Crystals of space group P6_3/mmc: volume per atom, density and density of states near the Fermi level

This table holds calculated volume per atom, density and density of states near the Fermi level for 9 crystals of space group P6_3/mmc. The method was LDA, run in VASP 6.6.1. One column is different: the mean atomic mass is taken from the formula, not from the calculations.

| crystal | volume per atom (Å³) | density (g/cm³) | DOS within 0.2 eV of the Fermi level (states/eV per atom) | mean atomic mass (u) |
|---|---|---|---|---|
| Al3Ir | 14.1 | 8.067 | 0.28 | 68.3 |
| Ti2SiN | 11.8 | 4.852 | 0.36 | 34.5 |
| RuB2 | 8.6 | 7.871 | 0.35 | 40.9 |
| TiClF | 18.3 | 3.086 | 0.75 | 34.1 |
| Ti3Pb | 17.4 | 8.389 | 1.09 | 87.7 |
| NbTe2 | 24.7 | 7.787 | 0.81 | 116.0 |
| IrB2 | 9.3 | 12.687 | 0.39 | 71.3 |
| Ti2GaC | 13.0 | 5.657 | 0.33 | 44.4 |
| TaP | 15.4 | 11.429 | 0.45 | 106.0 |

Compare the density of states near the Fermi level with the volume per atom. In most cases the crystal whose density of states near the Fermi level is higher also has the larger volume per atom. Compare IrB2 and Al3Ir. IrB2 has the higher density of states near the Fermi level, 0.39 states/eV per atom against 0.28 states/eV per atom. But its volume per atom, 9.3 Å³, is smaller than the 14.1 Å³ of Al3Ir. Of all the crystals here, Ti3Pb has the highest density of states near the Fermi level: 1.09 states/eV per atom. At the other end sits Al3Ir, with 0.28 states/eV per atom.